This table contains the density of states near the Fermi level and work function of 19 films with (110) faces. All values were obtained from calculations with LDA in SIESTA. The crystal structures used in these calculations had previously been relaxed with PBEsol.

| crystal | crystal structure | film | DOS within 0.2 eV of the Fermi level (states/eV per atom) | work function (eV) |
|---|---|---|---|---|
| Ti2NbN3(110) | I4/mmm | 6.4 Å | 0.5 | 3.086 |
| NiIrSi2(110) | Pmm2 | 6.7 Å | 0.4 | 4.990 |
| MnCoB4(110) | Pmm2 | 4.7 Å | 0.6 | 5.290 |
| BaSrCa8(110) | P4/m | 12.4 Å | 1.1 | 1.603 |
| NiPtSi(110) | half-Heusler | 9.7 Å | 0.4 | 5.192 |
| LiGa2Ir(110) | Heusler | 6.4 Å | 0.4 | 4.428 |
| VPtSi(110) | half-Heusler | 8.1 Å | 0.9 | 4.516 |
| TaVC2(110) | P4/mmm | 8.6 Å | 0.5 | 4.017 |
| ZrHfN2(110) | P4/mmm | 9.0 Å | 0.4 | 2.290 |
| Ta2N(110) | I4_1/amd | 4.6 Å | 0.9 | 3.626 |
| ZnNi(110) | P4/mmm | 5.7 Å | 0.4 | 4.345 |
| FeNi2(110) | Pmmm | 8.1 Å | 1.1 | 5.037 |
| NiPtSiGe(110) | P4mm | 4.7 Å | 0.3 | 4.947 |
| WSi2(110) | I4/mmm | 6.8 Å | 0.7 | 4.450 |
| VNi2(110) | Immm | 4.1 Å | 0.8 | 4.809 |
| AgW4(110) | I4/mmm | 4.6 Å | 1.0 | 4.771 |
| AlNiCu(110) | I4mm | 8.2 Å | 0.5 | 4.923 |
| AlGaCo2(110) | P4/mmm | 8.0 Å | 0.7 | 4.948 |
| Ni3Pd(110) | Pmmm | 4.1 Å | 2.0 | 5.377 |

For the crystals considered here, the work function and the density of states near the Fermi level vary largely independently of each other. Although the work function of FeNi2(110) (5.037 eV) is close to that of NiPtSiGe(110) (4.947 eV), the two differ markedly in density of states near the Fermi level, with 1.1 states/eV per atom and 0.3 states/eV per atom.